# Computed density of states near the Fermi level and Fermi velocity across crystals of three elements

Listed are 8 crystals of three elements together with their density of states near the Fermi level and Fermi velocity. The numbers come from calculations with PBE, run in FLEUR MaX-R8.1. The mean atomic mass is not a calculated result. It follows directly from the chemical formula.

```
crystal  structure  DOS within 0.2 eV of the Fermi level (states/eV per atom)  mean atomic mass (u)  mean Fermi velocity (×10⁵ m/s)
NbRu2Mo     I4/mmm                                                       1.21                  97.7                            4.55
Cr2HF        P-4m2                                                       1.14                  31.0                            1.51
Ti2HF        P-4m2                                                       0.54                  28.9                            2.11
TaSiC2       P-4m2                                                       0.53                  58.3                            3.93
AlCo2W      P4/mmm                                                       0.48                  82.2                            3.87
In2SbAs      P-4m2                                                       0.42                 106.6                            9.67
AgAu2Pd      P-6m2                                                       0.40                 152.1                            8.14
TaNbP2        Imm2                                                       0.18                  84.0                            3.60
```

Looking down the table, you will see that a higher mean atomic mass mostly comes with a higher Fermi velocity, although not in every case. There are exceptions, TaSiC2 among them. Its Fermi velocity (3.93 ×10⁵ m/s) is higher than that of TaNbP2 (3.60 ×10⁵ m/s), while its mean atomic mass (58.3 u) is lower than that of TaNbP2 (84.0 u). The highest Fermi velocity in the table belongs to In2SbAs, at 9.67 ×10⁵ m/s. At the other end, Cr2HF has the lowest Fermi velocity, at 1.51 ×10⁵ m/s.